### Density and formation energy of crystals that contain platinum

VASP was used to calculate density and formation energy at the PBEsol level for 7 crystals that contain platinum, and the table reports the values obtained.

| crystal | density (g/cm³) | formation energy (eV/atom) |
|---|---|---|
| CsKPtC2 (P2/m) | 4.96 | -0.03 |
| Ni2CuPt (P3m1) | 12.85 | 0.04 |
| Ag5Pt3 (Pm) | 14.68 | 0.01 |
| Fe2Co3Ni2Pt7 (P4mm) | 16.12 | -0.12 |
| FeCo6Pt7 (C2/m) | 16.21 | -0.10 |
| In2Pt8Te (P4/mmm) | 17.19 | -0.30 |
| PtIr4 (I4/m) | 22.45 | 0.05 |

The largest value of density is found for PtIr4, the smallest for CsKPtC2. The two values are 22.45 g/cm³ and 4.96 g/cm³. Formation energy and density do not follow each other in any evident way here.